## Calculated minimum direct gap and electron affinity for films with (111) faces

The minimum direct gap and electron affinity given here for 15 films with (111) faces were obtained by calculation, using HSE06 as implemented in VASP 6.6.1. The calculations use structures that had first been relaxed with PBEsol.

```
crystal	crystal structure	film	minimum direct gap (eV)	electron affinity (eV)
Ge4Br(111)	–	13 Å, H-capped, Br at the surface	0.906	4.93
Ge3F(111)	–	10 Å, H-capped, F at the surface	0.931	6.65
Ge3Cl(111)	–	10 Å, H-capped, Cl at the surface	0.995	5.32
Ag2O(111)	Pn-3m	5.4 Å	1.657	4.30
Cu2O(111)	Pn-3m	9.7 Å	1.924	3.75
Si3F(111)	–	9 Å, H-capped, F at the surface	2.170	5.57
Si3Br(111)	–	9 Å, H-capped, Br at the surface	2.316	4.23
Si(111)	diamond	9.4 Å, H-capped	2.576	3.47
C(111)	diamond	16.4 Å, H-capped	3.241	0.86
CeO2(111)	fluorite	9.3 Å	3.669	3.67
Cs2GeCl6(111)	Fm-3m	11.8 Å	3.703	3.84
Cs2TiCl6(111)	Fm-3m	17.6 Å	3.708	3.85
Li2Se(111)	antifluorite	6.9 Å	4.007	1.27
SrF2(111)	fluorite	13.3 Å	8.314	1.05
CaF2(111)	fluorite	15.6 Å	8.802	1.08
```

As a general tendency, the electron affinity is smaller where the minimum direct gap is larger. Compare Cs2TiCl6(111) with Si(111). Although Cs2TiCl6(111) has the larger minimum direct gap (3.708 eV, against 2.576 eV for Si(111)), its electron affinity of 3.85 eV is larger than the 3.47 eV of Si(111).